Table of formation energy, maximum zone-centre phonon frequency without LO shift and mean nearest-neighbour distance for crystals that contain hafnium

The table lists the formation energy, maximum zone-centre phonon frequency without LO shift and mean nearest-neighbour distance of 14 crystals that contain hafnium, calculated with SevenNet-0 in SevenNet. The formula alone sets the mean atomic mass, so this column is not a calculated result.

```
crystal      structure  formation energy (eV/atom)  max. phonon at Γ, no LO shift (cm⁻¹)  mean nearest-neighbour distance (Å)  mean atomic mass (u)
HfCo2NiSi4          Pm                       -0.47                                 427.5                                2.365                    58
ZrHfGeO6          P3m1                       -2.61                                 591.4                                2.091                    49
HfTiPb2O6         Pmm2                       -2.47                                 685.6                                2.056                    74
HfTiPC          P4/mmm                       -0.77                                 446.3                                2.422                    67
SrLiLaHf3O9       P3m1                       -3.29                                 848.3                                2.118                    61
Zr4Hf2B5C         P3m1                       -0.47                                 583.9                                2.407                    66
Hf2MoN3          P-3m1                       -1.24                                 500.9                                2.215                    82
Sr2CaHf2O7        I4mm                       -3.28                                 739.4                                2.171                    57
HfNbO4        I4_1/amd                       -2.88                                 591.4                                2.191                    56
Hf2TiNbO8         Pmmm                       -3.13                                 719.9                                2.048                    52
Sr2ZrHfO6        Fm-3m                       -3.31                                 834.5                                2.248                    54
SrZrHfPbO6       F-43m                       -2.91                                 819.8                                2.251                    66
Sr2HfSnO6        Fm-3m                       -2.83                                 791.0                                2.233                    57
HfGeO4              Pc                       -2.59                                 748.4                                1.885                    53
```

A higher formation energy usually goes with a lower maximum zone-centre phonon frequency without LO shift in this set. Compare Sr2HfSnO6 and Hf2TiNbO8. The formation energy of Sr2HfSnO6 is higher, -2.83 eV/atom against -3.13 eV/atom, yet its maximum zone-centre phonon frequency without LO shift of 791.0 cm⁻¹ is higher than the 719.9 cm⁻¹ of Hf2TiNbO8. HfGeO4 also breaks the pattern. It has the higher formation energy (-2.59 eV/atom against -2.88 eV/atom for HfNbO4), yet its maximum zone-centre phonon frequency without LO shift is higher (748.4 cm⁻¹ against 591.4 cm⁻¹). Splitting the table, the 10 crystals that contain oxygen give a mean formation energy of -2.93 eV/atom, the remaining ones -0.74 eV/atom. HfNbO4 and SrZrHfPbO6 have nearly the same formation energy, -2.88 eV/atom and -2.91 eV/atom, but clearly different maximum zone-centre phonon frequencies without LO shift, 591.4 cm⁻¹ and 819.8 cm⁻¹.